**Table of films that contain phosphorus with their band gap and mean nearest-neighbour distance**

This covers 13 films that contain phosphorus. The band gap and mean nearest-neighbour distance in the table were all obtained from r2SCAN calculations in the unnamed plane-wave code.

```
crystal           crystal structure    film  band gap (eV)  mean nearest-neighbour distance (Å)
Ba3P4(010)                     Fdd2  18.3 Å           0.62                                2.650
BaCdPF(100)                  P4/nmm  10.9 Å           1.24                                2.590
Nb4As3P(010)                     Cm   5.1 Å           0.00                                2.502
TaNbP2(100)                    Imm2   9.9 Å           0.00                                2.474
Cd2PCl(11-20)                   R3m  10.8 Å           1.18                                2.473
CdGeAsP(11-20)                  R3m   6.1 Å           0.00                                2.410
Al2GaAs2P(11-20)               P3m1   5.9 Å           0.70                                2.387
MgZn2P2(11-20)                P-3m1   3.9 Å           1.85                                2.386
WP2(010)                       C2/m   7.9 Å           0.00                                2.384
GaAlP2(010)                  Pmc2_1  13.3 Å           1.95                                2.331
MgCu4P2(001)               P4_2/mnm   9.3 Å           0.00                                2.311
ZnAlPS(11-20)                   R3m   5.7 Å           1.49                                2.281
Al2In2PN3(010)                   Cm   5.3 Å           1.09                                1.963
```

Comparing the band gap with the mean nearest-neighbour distance across the table, there is no clear pattern. Ba3P4(010) has the largest mean nearest-neighbour distance in the table (2.650 Å), and Al2In2PN3(010) has the smallest mean nearest-neighbour distance (1.963 Å).